The following table summarizes the substitution energy and distance to the site's neighbours of 16 nickel-doped crystals, as calculated with MACE 0.3.16 at the MACE-MPA-0 level.

```
crystal     crystal structure                      defect  substitution energy (eV)  mean distance to neighbours (Å)
Al2Cu                  I4/mcm  Ni-doped, cell of 24 atoms                    −1.102                             2.51
Al2Si                  I4/mmm  Ni-doped, cell of 27 atoms                    −0.988                             2.76
Zn2Al7                  P-31m  Ni-doped, cell of 27 atoms                    −0.712                             2.76
Ga2Cu                  P4/mmm  Ni-doped, cell of 24 atoms                    −0.679                             2.66
TiNbCo4                 F-43m  Ni-doped, cell of 24 atoms                    −0.092                             2.40
SnP                 rock salt  Ni-doped, cell of 32 atoms                     0.055                             2.64
TaAlCo2               Heusler  Ni-doped, cell of 32 atoms                     0.125                             2.56
SrIr2             cubic Laves  Ni-doped, cell of 24 atoms                     0.141                             2.72
ZnCu2GeTe4              I-42m  Ni-doped, cell of 32 atoms                     0.294                             2.50
Sn                    diamond  Ni-doped, cell of 32 atoms                     0.374                             2.48
CaCu2SnSe4                I-4  Ni-doped, cell of 32 atoms                     0.497                             2.38
Zr2Rh                  I4/mcm  Ni-doped, cell of 24 atoms                     0.774                             2.78
TaNb3Al12                P2/m  Ni-doped, cell of 32 atoms                     0.882                             2.77
VMoN2                P6_3/mmc  Ni-doped, cell of 32 atoms                     2.454                             2.12
V2N3                    P-3m1  Ni-doped, cell of 35 atoms                     2.706                             2.12
Ca4BiAs                  I4mm  Ni-doped, cell of 30 atoms                     3.173                             3.16
```

Within this set, the distance to the site's neighbours and the substitution energy appear to be unrelated. The highest substitution energy in the table is found for Ni-doped Ca4BiAs (3.173 eV), and the lowest for Ni-doped Al2Cu (−1.102 eV). A similar distance to the site's neighbours does not imply a similar substitution energy, as shown by Ni-doped Al2Si (2.76 Å, −0.988 eV) and Ni-doped TaNb3Al12 (2.77 Å, 0.882 eV).